Summary of volume per atom and density across crystals that contain aluminium

I've put the volume per atom and density of 8 crystals that contain aluminium into the table below. The figures come from PBE calculations run in VASP 6.6.1. Unlike the other values, the mean atomic mass does not depend on the calculations, only on the formula.

```
crystal       structure  volume per atom (Å³)  density (g/cm³)  mean atomic mass (u)
Al3In3Ni2          P2/m                18.245              6.2                 67.85
AlGa2InAs2N2         Pc                18.048              5.3                 57.39
AlB4Sb2As3         Imm2                17.530              5.1                 53.85
AlB3Sb2P2          Amm2                17.059              4.4                 45.61
NbAl4Mo              P2                16.201              5.1                 49.46
Al3Ni2           P4/mmm                13.105              5.0                 39.67
Sr2TaAlO6        P4/mmm                12.389              6.4                 47.92
ZrAl4C4           P-3m1                11.942              3.8                 27.47
```

- The volume per atom is largest for Al3In3Ni2, at 18.245 Å³, and smallest for ZrAl4C4, at 11.942 Å³.
- In most cases a higher mean atomic mass goes with a larger volume per atom, although there are exceptions.
- NbAl4Mo has a higher mean atomic mass than AlB3Sb2P2 (49.46 u against 45.61 u), but its volume per atom, 16.201 Å³, is smaller than that of AlB3Sb2P2, 17.059 Å³.